# Computed densities of states near the Fermi level, crystals of two elements

For 9 crystals of two elements, the table shows densities of states near the Fermi level. These are results of AM05 calculations run in Elk. Crystal structures were relaxed with PBEsol before these calculations. Mean atomic mass is taken from the formula rather than calculated.

| crystal | mean atomic mass (u) | DOS within 0.2 eV of the Fermi level (states/eV per atom) |
|---|---|---|
| TiAl (P4/mmm) | 37.42 | 0.9 |
| RuO2 (rutile) | 44.36 | 0.6 |
| Si5Pb (P3m1) | 57.94 | 0.2 |
| FeCo3 (Cu3Au type) | 58.16 | 1.1 |
| HfB2 (P6/mmm) | 66.70 | 0.1 |
| NiTe (NiAs type) | 93.15 | 0.5 |
| RhTe (NiAs type) | 115.25 | 0.6 |
| ZrW2 (cubic Laves) | 152.97 | 0.5 |
| NiAu4 (Im-3m) | 169.31 | 0.7 |

There is no clear relation between the mean atomic mass and the density of states near the Fermi level in this table.